This entry records the transverse speed of sound, formation energy, longitudinal speed of sound and lattice parameter b of 7 crystals of space group Imm2 that contain oxygen. The values came from PBE calculations run in the unnamed plane-wave code.

```
crystal    transverse speed of sound (km/s)  formation energy (eV/atom)  longitudinal speed of sound (km/s)    b (Å)
Hf2N2O                                1.852                       -1.97                               3.960  10.6549
Li4Ag4SO3                             1.533                       -0.90                               3.781   9.5915
Si2N2O                                5.708                       -1.57                               9.409   8.8892
LaYAl2O6                              4.174                       -3.26                               7.395   7.5552
LuYAl2O6                              3.792                       -3.24                               6.865   7.5050
YTiAl2O6                              3.910                       -2.97                               7.672   7.4442
Hf2SiSnO8                             3.533                       -2.65                               6.549   6.7280
```

In most cases, a crystal with a higher longitudinal speed of sound also showed a higher transverse speed of sound. One case ran the other way: YTiAl2O6, with the higher longitudinal speed of sound (7.672 km/s against 7.395 km/s for LaYAl2O6), had a transverse speed of sound of 3.910 km/s, lower than the 4.174 km/s of LaYAl2O6. Si2N2O came out with the highest longitudinal speed of sound (9.409 km/s), while Li4Ag4SO3 had the lowest longitudinal speed of sound (3.781 km/s).